The table lists mean nearest-neighbour distance and surface energy for 10 films with (001) faces, calculated with CHGNet 0.3.0 in the chgnet package.

```
crystal      crystal structure    film  mean nearest-neighbour distance (Å)  surface energy (J/m²)
MnP(001)                  Pnma   8.8 Å                                2.289                    0.9
Al12Mo(001)               Im-3  11.3 Å                                2.701                    0.6
CrB(001)                  Cmcm   4.3 Å                                1.952                    2.4
Au(001)                    fcc   6.2 Å                                2.871                    0.4
CsCl(001)            rock salt  10.6 Å                                3.503                    0.1
MoB(001)                  Cmcm   7.7 Å                                2.054                    2.1
NbPS(001)                 Immm   6.0 Å                                2.492                    1.0
Cu(001)                    fcc  14.3 Å                                2.542                    1.0
TaSi2(001)              I4/mmm  12.3 Å                                2.633                    0.7
Cs2Se(001)                Pnma  21.4 Å                                3.543                    0.1
```

Where the surface energy is higher, the mean nearest-neighbour distance is usually smaller. The trend fails for Cu(001) against MnP(001). Surface energy: 1.0 J/m² and 0.9 J/m². Mean nearest-neighbour distance: 2.542 Å and 2.289 Å. So Cu(001) has the higher surface energy, yet its mean nearest-neighbour distance is larger.